# Computed volume per atom and density of selected crystals of two elements

For this report I calculated the volume per atom and density of 16 crystals of two elements, using BEEF-vdW in VASP 6.6.1, and the results are gathered in the table below. The mean atomic mass was not calculated but simply worked out from each formula.

| crystal | volume per atom (Å³) | density (g/cm³) | mean atomic mass (u) |
|---|---|---|---|
| CaNi2 (cubic Laves) | 15.8 | 5.51 | 52 |
| Mg3Sb2 (P-3m1) | 26.9 | 3.90 | 63 |
| NbIr (P4/mmm) | 16.1 | 14.68 | 143 |
| NiO (rock salt) | 9.6 | 6.47 | 37 |
| Au2Pb (cubic Laves) | 23.1 | 14.40 | 200 |
| WC (WC type) | 10.6 | 15.41 | 98 |
| SnO2 (rutile) | 12.7 | 6.57 | 50 |
| Al2O3 (R-3c) | 8.8 | 3.87 | 20 |
| InAs (wurtzite) | 30.3 | 5.20 | 95 |
| BaO2 (I4/mmm) | 17.7 | 5.29 | 56 |
| GaF (zinc blende) | 24.1 | 3.05 | 44 |
| PbTe (rock salt) | 36.5 | 7.61 | 167 |
| ScF3 (ReO3 type) | 17.1 | 2.48 | 25 |
| Cu2O (Pn-3m) | 13.8 | 5.76 | 48 |
| PbS (rock salt) | 27.8 | 7.16 | 120 |
| BAs (zinc blende) | 14.1 | 5.06 | 43 |

The density is highest for WC, at 15.41 g/cm³, and lowest for ScF3, at 2.48 g/cm³. Broadly speaking, the density and the mean atomic mass rise together, though there are some exceptions.

NiO goes against this. Its density is higher than that of Mg3Sb2 (6.47 g/cm³ against 3.90 g/cm³), yet its mean atomic mass is lower (37 u against 63 u). Although the atoms of Mg3Sb2 are heavier, it is the less dense of the two because they take up more room, with a volume per atom of 26.9 Å³ compared with 9.6 Å³ for NiO. Density is the mean atomic mass divided by the volume per atom, so this fully accounts for the difference.